### Distance to the site's neighbours and change in volume per atom of point defects in crystals that contain tin: calculated values

Using UPET and PET-OMAD-S, we determined the distance to the site's neighbours and change in volume per atom of 11 point defects in crystals that contain tin. The table summarizes these results.

| crystal | crystal structure | defect | mean distance to neighbours (Å) | change in volume (%) |
|---|---|---|---|---|
| Si3GeSnC3 | Pm | 8.33% B | 2.00 | 0.876 |
| Si7Sn | P-43m | P-doped, cell of 32 atoms | 2.35 | -0.471 |
| Si5Ge2SnC4 | P3m1 | Bi-doped, cell of 36 atoms | 2.48 | 3.656 |
| Si3Ge4Sn3C2 | Pmm2 | 12.5% As | 2.51 | 0.364 |
| Si7Ge3Sn2 | P3m1 | Bi-doped, cell of 36 atoms | 2.65 | 0.698 |
| Si2Sn | F222 | 25% Bi, +1.6% biaxial strain in the (110) plane | 2.69 | 1.659 |
| CdSnSb2 | R3m | Ga-doped, cell of 28 atoms | 2.71 | -1.512 |
| CuPd2Sn | Pmmm | 6.25% Au | 2.82 | 0.625 |
| Na2HgSn | F-43m | Ag-doped, cell of 32 atoms | 3.05 | -1.228 |
| ScAgSn | P-62m | 16.7% Pb | 3.19 | 4.139 |
| KAu4Sn2 | I4/mcm | La-doped, cell of 28 atoms | 3.29 | -1.391 |

The largest distance to the site's neighbours in the table was found for La-doped KAu4Sn2, at 3.29 Å, and the smallest for Si3GeSnC3 with 8.33% B, at 2.00 Å. No clear relation between the distance to the site's neighbours and the change in volume per atom was found in this table.

The change in volume per atom of Bi-doped Si5Ge2SnC4 (3.656 %) and that of Si3Ge4Sn3C2 with 12.5% As (0.364 %) differed clearly, although their distance to the site's neighbours was nearly the same, at 2.48 Å and 2.51 Å. A mean distance to the site's neighbours of 2.45 Å was found for the 6 crystals that contain silicon, and one of 3.01 Å for the rest.